This data set lists the lattice parameter a and density of states near the Fermi level of 10 crystals of space group I4/mmm, all calculated with PBE in ABINIT 10.8.3.

```
crystal  a (Å)  DOS within 0.2 eV of the Fermi level (states/eV per atom)
YNi2B2C   3.55                                                       0.48
TaGa3     3.83                                                       0.22
In        3.47                                                       0.46
MoSi2     3.22                                                       0.09
ZrHf4C5   3.30                                                       0.13
BaRh2B2   3.93                                                       0.25
BaZn2B2   3.88                                                       0.43
Pt2Si     3.97                                                       0.26
BaGa2B2   3.92                                                       0.45
Al3W2     3.36                                                       0.49
```

- In this table, the lattice parameter a and the density of states near the Fermi level show no clear relation to each other.
- Of all entries, Al3W2 has the highest density of states near the Fermi level, at 0.49 states/eV per atom, while MoSi2 has the lowest density of states near the Fermi level, at 0.09 states/eV per atom.
- Although the lattice parameter a of BaRh2B2 is close to that of BaGa2B2, at 3.93 Å compared with 3.92 Å, the two crystals have clearly different densities of states near the Fermi level, 0.25 states/eV per atom for BaRh2B2 and 0.45 states/eV per atom for BaGa2B2.